### A table of Poisson's ratio and Fermi velocity for crystals of two elements

Below are the Poisson's ratio and Fermi velocity of 9 crystals of two elements. Each value comes from an r2SCAN calculation carried out in VASP.

```
crystal             Poisson's ratio  mean Fermi velocity (×10⁵ m/s)
Cr2Al (I4/mmm)               0.2679                             3.1
NbP (NiAs type)              0.2579                             3.7
VPt2 (Immm)                  0.3051                             4.9
TaRu3 (Cu3Au type)           0.3028                             5.1
TiN (zinc blende)            0.3133                             5.5
ThRh (Cmcm)                  0.4116                             6.1
MoB2 (P6/mmm)                0.2712                             6.7
LuAg (CsCl type)             0.3232                             6.8
GeSn (P3m1)                  0.2541                            10.2
```

Of the crystals in the table, GeSn has the highest Fermi velocity, at 10.2 ×10⁵ m/s, while Cr2Al has the lowest, at 3.1 ×10⁵ m/s. Knowing the Fermi velocity of one of these crystals tells us little about its Poisson's ratio.